Density, volume per atom and formation energy for crystals that contain phosphorus

VASP 6.6.1 calculations with rev-vdW-DF2 gave the density, volume per atom and formation energy of the 11 crystals that contain phosphorus tabulated below. Unlike the other columns, the mean atomic mass comes from the formula alone.

```
crystal,structure,mean atomic mass (u),density (g/cm³),volume per atom (Å³),formation energy (eV/atom)
SiGe3P4Br4,C2,57,3.4,28.10,-0.03
MnBi2P2I2,R-3m,113,6.8,27.67,-0.19
Al4Sb3P,P-43m,63,3.8,27.29,-0.24
P8TeSe11,P1,62,4.1,24.92,-0.01
SiGeP2,R3m,41,2.9,23.34,-0.04
Al3PSeS2,Cm,36,2.6,22.91,-0.67
Mn2PBr,P-6m2,55,4.3,21.14,0.14
RuWP2Cl2,P-6m2,70,6.6,17.51,-0.13
WMoP2Cl2,P-6m2,69,6.6,17.33,-0.09
Ni2PCl,P4mm,46,4.7,16.28,-0.18
AlGaPN,R3m,35,3.7,15.74,-0.46
```

No clear link between formation energy and volume per atom appears here. Of the crystals, 3 contain aluminium. Their mean formation energy is -0.46 eV/atom, against -0.07 eV/atom for the rest.